**Computed density and volume per atom of crystals of space group C2/m**

The calculations covered 13 crystals of space group C2/m. They were done in SevenNet with SevenNet-0. The table records the density and volume per atom for each.

| crystal | density (g/cm³) | volume per atom (Å³) |
|---|---|---|
| Cd2Pb3Te5 | 7.53 | 32.8 |
| Cd2Pb3Se5 | 7.49 | 27.5 |
| GaInSb2 | 6.76 | 26.3 |
| NaSbS2 | 3.56 | 24.3 |
| Hf2TaNbRe2 | 14.82 | 18.7 |
| Ni3Sn4 | 8.44 | 18.3 |
| Cu2AgPt | 12.28 | 14.5 |
| YAlN2 | 4.96 | 12.0 |
| Zr2Hf3N5 | 10.96 | 11.9 |
| Fe3Ni | 8.07 | 11.6 |
| Sc4GaN5 | 4.76 | 11.1 |
| TiTa2Nb2N5 | 10.21 | 10.8 |
| Ti5WC6 | 6.73 | 10.2 |

Of all the crystals, Cd2Pb3Te5 reached the largest volume per atom: 32.8 Å³. Ti5WC6 had the smallest volume per atom: 10.2 Å³. In these crystals, the density did not follow the volume per atom in any clear way. The density follows from two numbers: the mean atomic mass and the volume per atom. Divide the first by the second. In u and Å³, a factor of 1.6605 gives g/cm³. Compare YAlN2 with Zr2Hf3N5. Their volume per atom values were close, 12.0 Å³ and 11.9 Å³. Their density values, 4.96 g/cm³ and 10.96 g/cm³, were clearly apart.